# Calculated Young's modulus and Debye temperature for crystals of space group I-4m2

We calculated the Young's modulus and Debye temperature of 20 crystals of space group I-4m2 with PBEsol, using GPAW, and collected the results in the table below.

```json
[
  {"crystal": "ScTaSi2O8", "Young's modulus (GPa)": 282, "elastic Debye temperature (K)": 681},
  {"crystal": "SnSiO4", "Young's modulus (GPa)": 192, "elastic Debye temperature (K)": 555},
  {"crystal": "LuYP2O8", "Young's modulus (GPa)": 177, "elastic Debye temperature (K)": 520},
  {"crystal": "LuYV2O8", "Young's modulus (GPa)": 141, "elastic Debye temperature (K)": 450},
  {"crystal": "Al2GaAs3", "Young's modulus (GPa)": 101, "elastic Debye temperature (K)": 360},
  {"crystal": "AlIn2AsP2", "Young's modulus (GPa)": 87, "elastic Debye temperature (K)": 314},
  {"crystal": "Al2InSbAs2", "Young's modulus (GPa)": 80, "elastic Debye temperature (K)": 291},
  {"crystal": "AlIn2As3", "Young's modulus (GPa)": 79, "elastic Debye temperature (K)": 274},
  {"crystal": "SiO2", "Young's modulus (GPa)": 77, "elastic Debye temperature (K)": 519},
  {"crystal": "Zn2CdSeS2", "Young's modulus (GPa)": 69, "elastic Debye temperature (K)": 276},
  {"crystal": "MgZn2SeS2", "Young's modulus (GPa)": 68, "elastic Debye temperature (K)": 311},
  {"crystal": "GaIn2SbAs2", "Young's modulus (GPa)": 68, "elastic Debye temperature (K)": 236},
  {"crystal": "Zn3Te2Se", "Young's modulus (GPa)": 66, "elastic Debye temperature (K)": 239},
  {"crystal": "GaIn2Sb3", "Young's modulus (GPa)": 60, "elastic Debye temperature (K)": 210},
  {"crystal": "MgZn2Se3", "Young's modulus (GPa)": 60, "elastic Debye temperature (K)": 257},
  {"crystal": "BeCd2Te2S", "Young's modulus (GPa)": 57, "elastic Debye temperature (K)": 222},
  {"crystal": "KMnCuS2", "Young's modulus (GPa)": 49, "elastic Debye temperature (K)": 277},
  {"crystal": "Cd2HgSe2S", "Young's modulus (GPa)": 43, "elastic Debye temperature (K)": 176},
  {"crystal": "KMnAgS2", "Young's modulus (GPa)": 35, "elastic Debye temperature (K)": 217},
  {"crystal": "KLiHgTe2", "Young's modulus (GPa)": 21, "elastic Debye temperature (K)": 129}
]
```

The Debye temperature ranged from 129 K for KLiHgTe2 to 681 K for ScTaSi2O8. Crystals with a higher Debye temperature mostly showed a higher Young's modulus as well. The comparison of KMnCuS2 with GaIn2SbAs2 ran counter to this: a Debye temperature of 277 K against 236 K came with a Young's modulus of 49 GPa against 68 GPa, so the Young's modulus of KMnCuS2 was lower. The 3 crystals that contain silicon had a mean Debye temperature of 585 K, compared with 280 K for the others.